For 10 point defects in crystals that contain aluminium, the maximum gap near the Fermi level and defect formation energy given below were calculated with r2SCAN using the unnamed plane-wave code.

```
crystal      crystal structure                                               defect  max. gap near the Fermi level (eV)  defect formation energy (eV)
AlGa2InO6                   Cm    Al-on-Ga antisite (6-fold site), cell of 30 atoms                               2.622                          −3.0
Al2CuAuO4                P-6m2  O vacancy (next to 3 Al and 1 Cu), cell of 31 atoms                               1.367                           6.0
Al5Ga3AsP7                 R3m                    Ga interstitial, cell of 49 atoms                               1.421                           3.8
Al2GaP3                   Imm2                     H interstitial, cell of 31 atoms                               1.544                           2.1
AlIn3P4                  P-43m                  In-on-Al antisite, cell of 32 atoms                               1.598                           0.7
AlGa7As8                    Pm    As-on-Ga antisite (site 5 of 5), cell of 32 atoms                               0.470                           2.4
Al5GaP6                     Cm    Ga-on-Al antisite (site 3 of 5), cell of 48 atoms                               1.915                           0.5
AlGaIn4As6                  Cm           As vacancy (site 3 of 4), cell of 35 atoms                               0.513                           2.8
AlGaCu2S4                  I-4                  Al-on-Ga antisite, cell of 32 atoms                               1.797                          −1.0
Y3Sc2Al3O12              Ia-3d                  Sc-on-Al antisite, cell of 80 atoms                               5.093                          −0.4
```

On the whole, the defect formation energy falls as the maximum gap near the Fermi level rises, though the trend admits exceptions. One departure from the trend concerns the O vacancy in Al2CuAuO4 and the As-on-Ga antisite in AlGa7As8. The maximum gap near the Fermi level is 1.367 eV for the O vacancy in Al2CuAuO4 and 0.470 eV for the As-on-Ga antisite in AlGa7As8, while the defect formation energy is 6.0 eV and 2.4 eV respectively, so the defect formation energy of the O vacancy in Al2CuAuO4 is higher. The 3 crystals that contain oxygen have a mean maximum gap near the Fermi level of 3.027 eV. For the others, the mean is 1.323 eV. All defects are treated as neutral. Their energies are given for exchange of atoms with the pure elements.